# Calculated reflectance at 589 nm and density of crystals that contain selenium

I calculated the reflectance at 589 nm and density of 10 crystals that contain selenium with r2SCAN, using VASP, and put the results in the table below.

```
crystal                     reflectance at 589 nm (%)  density (g/cm³)
PbSe (rock salt)                                 49.8            8.059
CdWSe4 (Pnc2)                                    51.8            7.173
TiPbSe3 (cubic perovskite)                       52.0            6.553
Sn3Te2Se (I4/mmm)                                68.9            6.223
CaWSe4 (I4_1/a)                                  35.0            5.294
ZnCu2SiSe4 (I-42m)                               28.5            5.270
GeSe2 (Pbcn)                                     43.5            5.205
SnSe2 (Pbcn)                                     37.1            5.140
Mg3ZnSe4 (P-43m)                                 16.1            3.724
Mg3ZnSe2S2 (Cmm2)                                14.9            3.183
```

I get the highest reflectance at 589 nm for Sn3Te2Se, 68.9 %, and the lowest reflectance at 589 nm for Mg3ZnSe2S2, 14.9 %. Crystals with a higher density mostly have a higher reflectance at 589 nm as well, though not in every case. One case that doesn't fit is PbSe compared with Sn3Te2Se. The density of PbSe is 8.059 g/cm³ and that of Sn3Te2Se is 6.223 g/cm³, but the reflectance at 589 nm of PbSe (49.8 %) is lower than the 68.9 % of Sn3Te2Se. A further case is CaWSe4 against GeSe2. Although CaWSe4 has the higher density (5.294 g/cm³ vs. 5.205 g/cm³), the reflectance at 589 nm of CaWSe4 is lower than that of GeSe2, 35.0 % vs. 43.5 %. Taking only the 3 crystals that contain zinc, the average reflectance at 589 nm is 19.8 %. The remaining crystals average 48.3 %.